### Formation energy and volume per atom of crystals of space group Pmmm

Below you will find 15 crystals of space group Pmmm, each with its formation energy and volume per atom as calculated in SIESTA 5.4.2 with LDA.

```
crystal	formation energy (eV/atom)	volume per atom (Å³)
Ta3VC4	-0.6674	10.3
Ti2NbVO8	-3.2050	10.3
Mn2AlCu	0.0832	11.7
KNaTaNbO6	-3.0307	12.2
TaCoNiRu	-0.2978	12.3
Al3RhRu2	-0.8231	12.9
TaAlCoRu	-0.4769	13.3
Zn3Pt3Si2	-0.3992	13.5
Ag3Pt3Si2	-0.1324	14.8
Ta2SiGe	-0.1838	15.6
NaZnHCl2	-1.1791	16.1
Ta3Nb5	-0.0013	17.2
Ti2NbVS8	-1.2679	18.4
Ti2NbVSe8	-0.8274	21.6
NaZnHI2	-0.7872	23.1
```

Look at Ti2NbVO8 10.3 Å³, Ti2NbVS8 18.4 Å³, Ti2NbVSe8 21.6 Å³, where just one element goes down the periodic table within its group. The volume per atom increases throughout. In this table the formation energy and the volume per atom show no clear relation to each other. If you separate out the 3 crystals that contain zinc, their mean volume per atom is 17.6 Å³, compared with 14.2 Å³ for the rest. Volumes from LDA usually come out slightly smaller than measured, so the densities are slightly too high.